### Table of outward shift of the neighbours and maximum shift of a host atom for silicon vacancies in crystals that contain carbon

Entries: 8 silicon vacancies in crystals that contain carbon. For each, outward shift of the neighbours and maximum shift of a host atom as calculated with PBEsol (VASP).

```
crystal	crystal structure	defect	mean outward shift of neighbours (Å)	max. shift of a host atom (Å)
Si3Sn2C5	R3m	Si vacancy (site 3 of 3), cell of 29 atoms	0.390	0.5
Si8Ge3C5	P-4	Si vacancy (4-fold site), cell of 31 atoms	0.350	0.5
Si5GeSnC5	Cm	Si vacancy (site 2 of 5), cell of 35 atoms	0.345	0.4
TiSi4C5	R3m	Si vacancy (site 1 of 4), cell of 39 atoms	0.301	0.4
SiC	P6_3mc	Si vacancy (site 3 of 3), cell of 47 atoms	0.253	0.3
NbSi3C4	R3m	Si vacancy (site 1 of 3), cell of 31 atoms	0.197	0.2
Si6GeC3	Cm	Si vacancy (site 5 of 6), cell of 29 atoms	0.019	0.6
Si5Ge2SnC4	Cm	Si vacancy (site 2 of 5), cell of 23 atoms	-0.460	1.9
```

Maximum shift of a host atom versus outward shift of the neighbours: no discernible pattern.